Films that contain mercury: minimum direct gap and electron affinity

This table holds calculated values of minimum direct gap and electron affinity for 8 films that contain mercury. The calculations used LDA and were run in CP2K. All crystals entered the calculations in structures previously relaxed with r2SCAN.

| crystal | crystal structure | film | minimum direct gap (eV) | electron affinity (eV) |
|---|---|---|---|---|
| MgHgTe2(11-20) | R3m | 4.6 Å | 2.0 | 3.648 |
| ZnCdHgTe3(100) | Imm2 | 4.5 Å | 1.8 | 3.576 |
| Zn2Cd2HgS5(11-20) | R3m | 8.0 Å | 1.6 | 4.528 |
| ZnHg4Te5(11-20) | R3m | 9.1 Å | 0.9 | 4.242 |
| CdHg2Te2Se(11-20) | P3m1 | 9.2 Å | 0.9 | 4.410 |
| CdHg4Te5(100) | I-4m2 | 9.2 Å | 0.8 | 4.362 |
| Cd2HgTe2S(010) | Imm2 | 8.9 Å | 0.7 | 4.713 |
| Hg5TeSe4(100) | I-4m2 | 6.6 Å | 0.6 | 4.698 |

Crystals with a larger minimum direct gap mostly have a smaller electron affinity. Zn2Cd2HgS5(11-20) and CdHg4Te5(100) go against this tendency. Zn2Cd2HgS5(11-20) has the larger minimum direct gap (1.6 eV against 0.8 eV), yet its electron affinity, 4.528 eV, is larger than that of CdHg4Te5(100), 4.362 eV. No crystal in the table exceeds the electron affinity of Cd2HgTe2S(010), and none falls below that of ZnCdHgTe3(100).